This table summarizes calculated values of density of states near the Fermi level, volume per atom and formation energy for 11 crystals that contain carbon. Each value comes from PBEsol, as implemented in VASP.

```json
[
  {"crystal": "MgNi3C", "structure": "Pm-3m", "DOS within 0.2 eV of the Fermi level (states/eV per atom)": 0.865, "volume per atom (Å³)": 10.749, "formation energy (eV/atom)": -0.174},
  {"crystal": "HfSnPbC", "structure": "P3m1", "DOS within 0.2 eV of the Fermi level (states/eV per atom)": 0.569, "volume per atom (Å³)": 21.103, "formation energy (eV/atom)": 0.673},
  {"crystal": "TaNbCN", "structure": "Pm", "DOS within 0.2 eV of the Fermi level (states/eV per atom)": 0.532, "volume per atom (Å³)": 10.954, "formation energy (eV/atom)": -0.831},
  {"crystal": "Ti2WCN2", "structure": "P3m1", "DOS within 0.2 eV of the Fermi level (states/eV per atom)": 0.448, "volume per atom (Å³)": 9.683, "formation energy (eV/atom)": -1.167},
  {"crystal": "Ti3VC2N2", "structure": "R3m", "DOS within 0.2 eV of the Fermi level (states/eV per atom)": 0.402, "volume per atom (Å³)": 9.341, "formation energy (eV/atom)": -1.304},
  {"crystal": "Ti2AlC", "structure": "P6_3/mmc", "DOS within 0.2 eV of the Fermi level (states/eV per atom)": 0.335, "volume per atom (Å³)": 13.627, "formation energy (eV/atom)": -0.763},
  {"crystal": "VMnC2", "structure": "P-6m2", "DOS within 0.2 eV of the Fermi level (states/eV per atom)": 0.335, "volume per atom (Å³)": 8.245, "formation energy (eV/atom)": -0.172},
  {"crystal": "NbSi4C5", "structure": "I-4m2", "DOS within 0.2 eV of the Fermi level (states/eV per atom)": 0.289, "volume per atom (Å³)": 11.121, "formation energy (eV/atom)": -0.029},
  {"crystal": "Zr2Hf2CN3", "structure": "R3m", "DOS within 0.2 eV of the Fermi level (states/eV per atom)": 0.282, "volume per atom (Å³)": 11.809, "formation energy (eV/atom)": -1.754},
  {"crystal": "AlAg2BC2", "structure": "P-6m2", "DOS within 0.2 eV of the Fermi level (states/eV per atom)": 0.237, "volume per atom (Å³)": 11.876, "formation energy (eV/atom)": 0.791},
  {"crystal": "Hf2CN", "structure": "Pmmn", "DOS within 0.2 eV of the Fermi level (states/eV per atom)": 0.188, "volume per atom (Å³)": 11.789, "formation energy (eV/atom)": -1.569}
]
```

Knowing the density of states near the Fermi level of a crystal in this set says little about its volume per atom. Of all entries, MgNi3C shows the highest density of states near the Fermi level and Hf2CN the lowest.